### Results for crystals of space group C2/m: minimum optical phonon frequency, formation energy, volume per atom and density

The table lists the minimum optical phonon frequency, formation energy, volume per atom and density of 7 crystals of space group C2/m. All values were calculated with MACE-MPA-0 in MACE.

```
crystal     min. optical phonon at Γ (cm⁻¹)  formation energy (eV/atom)  volume per atom (Å³)  density (g/cm³)
CuAu7                                    43                        0.00                 17.45             17.2
HfMo3N4                                 104                       −0.59                 10.64             10.2
Ni3AuSn4                                 61                       −0.22                 19.05              9.2
Lu2AlGaO6                              −138                       −3.09                 11.20              8.0
Hf2Ti3O10                              −176                       −3.21                 10.02              7.3
Sr2TaAlTe6                              −44                       −0.72                 31.94              6.0
AlGaCu2O4                               103                       −1.82                 10.89              5.5
```

The density of CuAu7 is 17.2 g/cm³, the highest in the table. The density of AlGaCu2O4 is 5.5 g/cm³, the lowest. The formation energy and the density tend to rise together. Where the formation energy is higher, the density is mostly higher too. The tendency fails for Sr2TaAlTe6 and Lu2AlGaO6. Of the two, Sr2TaAlTe6 has the higher formation energy, with −0.72 eV/atom against −3.09 eV/atom. But the density of Sr2TaAlTe6 is lower: 6.0 g/cm³ against 8.0 g/cm³. The density averages 6.5 g/cm³ over the 3 crystals that contain aluminium. Over the rest it averages 11.0 g/cm³. Negative values in the table denote imaginary frequencies. An imaginary frequency means that the structure is not stable in this form. These results say nothing about whether each crystal can be made. Some have so far only been described on paper.